The table lists the net spin moments per atom of 6 crystals of three elements, calculated with PBE+U in VASP. The mean atomic mass in the table is not a result of the calculations. It follows directly from the chemical formula.

| crystal | structure | net moment per atom (μB) | mean atomic mass (u) |
|---|---|---|---|
| Mn2TeO6 | P4_2/mnm | 0.889 | 37.1 |
| V5AgO8 | Pmna | 0.714 | 35.0 |
| Sr3V2O6 | C2/m | 0.364 | 41.9 |
| MnTe2O6 | P2_1/c | 0.333 | 45.1 |
| MnPbO2 | R-3m | 0.000 | 73.5 |
| Ga2Co4O7 | P6_3/mmc | 0.000 | 37.5 |

- A higher mean atomic mass generally goes with a smaller net spin moment per atom, although not in every case.
- The tendency does not hold for MnTe2O6 and Ga2Co4O7. Although MnTe2O6 has a higher mean atomic mass, 45.1 u compared with 37.5 u, its net spin moment per atom of 0.333 μB is larger than the 0.000 μB of Ga2Co4O7.
- Mn2TeO6 and Ga2Co4O7 have nearly the same mean atomic mass, 37.1 u and 37.5 u, but their net spin moment per atom differs clearly, 0.889 μB against 0.000 μB.